For 12 point defects in crystals that contain oxygen I calculated the gap between filled and empty levels and defect formation energy with PBE, running the calculations in VASP. The results are in the table that follows.

| crystal | crystal structure | defect | gap between filled and empty levels (eV) | defect formation energy (eV) |
|---|---|---|---|---|
| ZrTiPb2O6 | Imm2 | Zr-on-Ti antisite, cell of 40 atoms | 2.649 | -0.8 |
| GaInO3 | R32 | Ga-on-In antisite, cell of 40 atoms | 1.324 | -0.6 |
| HfCdO3 | Cm | H interstitial, cell of 31 atoms | 0.000 | 1.3 |
| Mg4MnO5 | R-3m | Mg vacancy (site 1 of 2), cell of 39 atoms | 0.063 | 3.5 |
| NaScO2 | R-3m | Na vacancy, cell of 27 atoms | 0.000 | 3.8 |
| Ba2TiPbO6 | P4mm | Pb-on-Ba antisite, cell of 40 atoms | 1.005 | 3.9 |
| Y2O3 | Ia-3 | Y vacancy (site 1 of 2), cell of 39 atoms | 0.000 | 4.5 |
| ZnCoO3 | R-3 | Co vacancy, cell of 39 atoms | 0.000 | 5.6 |
| SrO | rock salt | O vacancy, cell of 31 atoms | 0.240 | 6.4 |
| Y2TaNbO8 | P2 | O vacancy (site 3 of 4), cell of 23 atoms | 0.756 | 6.4 |
| ZrO2 | P4_2/mnm | O vacancy, cell of 23 atoms | 0.634 | 6.7 |
| CeO2 | fluorite | O interstitial, cell of 25 atoms | 1.653 | 7.1 |

As far as this table goes, the defect formation energy does not follow the gap between filled and empty levels in any recognisable way. The highest defect formation energy in the table belongs to the O interstitial in CeO2, at 7.1 eV, and the lowest to the Zr-on-Ti antisite in ZrTiPb2O6, at -0.8 eV. The defects are neutral, and their energies are for atoms exchanged with the pure elements.